For 12 crystals that contain tin, the table gives minimum direct gap and mean nearest-neighbour distance. The values come from TM calculations run in VASP. The column of mean atomic mass is taken from the formulas alone.

\begin{tabular}{lrrr}
\hline
crystal & minimum direct gap (eV) & mean nearest-neighbour distance (Å) & mean atomic mass (u) \\
\hline
Si3SnO8 (Cmmm) & 3.56 & 1.81 & 27.6 \\
SiGe2SnO8 (Immm) & 2.11 & 1.85 & 35.0 \\
TiSnO4 (I4\_1md) & 1.84 & 1.98 & 38.4 \\
CaSnO3 (R-3) & 3.35 & 2.11 & 41.4 \\
GeSnO3 (cubic perovskite) & 2.42 & 2.18 & 47.9 \\
SnO2 (rutile) & 1.11 & 2.07 & 50.2 \\
Hf2SiSnO8 (Immm) & 2.21 & 1.91 & 52.6 \\
Rb2SnCl6 (Fm-3m) & 2.66 & 2.69 & 55.8 \\
Hf3SnO8 (Immm) & 2.83 & 2.08 & 65.2 \\
Ba2SnO4 (I4/mmm) & 3.21 & 2.24 & 65.3 \\
Sn2Bi2O7 (Fd-3m) & 2.98 & 2.14 & 69.8 \\
Li2SnTe3 (Imm2) & 0.76 & 2.70 & 85.9 \\
\hline
\end{tabular}

As a rule, the entries with a higher mean atomic mass are also those with a larger mean nearest-neighbour distance. Hf2SiSnO8 and CaSnO3 go against this: Hf2SiSnO8 has the higher mean atomic mass of the two (52.6 u against 41.4 u), yet its mean nearest-neighbour distance is smaller, 1.91 Å against 2.11 Å.

The tendency also fails for Hf3SnO8 and GeSnO3. Although Hf3SnO8 has the higher mean atomic mass of the two (65.2 u versus 47.9 u), its mean nearest-neighbour distance is smaller: 2.08 Å against 2.18 Å. Li2SnTe3 and Si3SnO8 mark the two ends of the range in mean nearest-neighbour distance, with 2.70 Å and 1.81 Å.